For 7 crystals of three elements, UPET 0.3.1 calculations at the PET-OMat-S level give the Young's modulus, bulk modulus, elastic constant C11 and Debye temperature shown below.

| crystal | structure | Young's modulus (GPa) | bulk modulus (GPa) | C11 (GPa) | elastic Debye temperature (K) |
|---|---|---|---|---|---|
| Nb5WMo4 | P4/mmm | 154.8 | 215 | 336 | 308.26 |
| CsPbI3 | cubic perovskite | 17.0 | 15 | 35 | 106.06 |
| NiRuSi2 | P4/mmm | 178.7 | 208 | 299 | 434.60 |
| MnZn5O6 | P3m1 | 106.5 | 123 | 180 | 394.93 |
| Ga4In3Sb7 | R3m | 54.2 | 39 | 71 | 207.09 |
| In2AuPd2 | P3m1 | 60.3 | 93 | 122 | 177.18 |
| CoW4P | P4/mcc | 265.4 | 278 | 410 | 342.50 |

A higher Young's modulus tends to go with a higher elastic constant C11. Compare NiRuSi2 with Nb5WMo4. With 178.7 GPa, NiRuSi2 has the higher Young's modulus (against 154.8 GPa), yet its elastic constant C11 of 299 GPa is lower than the 336 GPa of Nb5WMo4.